Calculated volume per atom, formation energy and density of 11 crystals of space group C2/m (PBE, VASP).

| crystal | volume per atom (Å³) | formation energy (eV/atom) | density (g/cm³) |
|---|---|---|---|
| Ni2Cu5 | 11.60 | 0.0085 | 8.9 |
| ZrW5N6 | 11.06 | -0.1986 | 13.7 |
| Al5Cu4Pt | 14.54 | -0.3903 | 6.7 |
| Co2NiRuSi8 | 13.49 | -0.4017 | 5.2 |
| Zr2NbAl9 | 17.10 | -0.4494 | 4.2 |
| AlGaSe3 | 23.07 | -0.6375 | 4.8 |
| CaZrPd4P4 | 16.30 | -0.7671 | 6.9 |
| Sc3AlInN5 | 11.24 | -1.2515 | 5.1 |
| TiWO4 | 11.85 | -2.4251 | 6.9 |
| Mg5ZnSi2O10 | 10.77 | -2.6024 | 3.5 |
| NaZr2CoF11 | 14.69 | -3.2331 | 3.6 |

ZrW5N6 has the highest density (13.7 g/cm³), Mg5ZnSi2O10 the lowest density (3.5 g/cm³). In most cases a crystal with a higher density also has a higher formation energy. TiWO4 is an exception: its density is higher than that of Zr2NbAl9 (6.9 g/cm³ against 4.2 g/cm³), yet its formation energy is lower (-2.4251 eV/atom against -0.4494 eV/atom). Another exception: CaZrPd4P4 exceeds Co2NiRuSi8 in density (6.9 g/cm³ against 5.2 g/cm³), while its formation energy of -0.7671 eV/atom is lower than the -0.4017 eV/atom of Co2NiRuSi8.

Measured volumes are usually slightly smaller than those from PBE, so measured densities are slightly higher.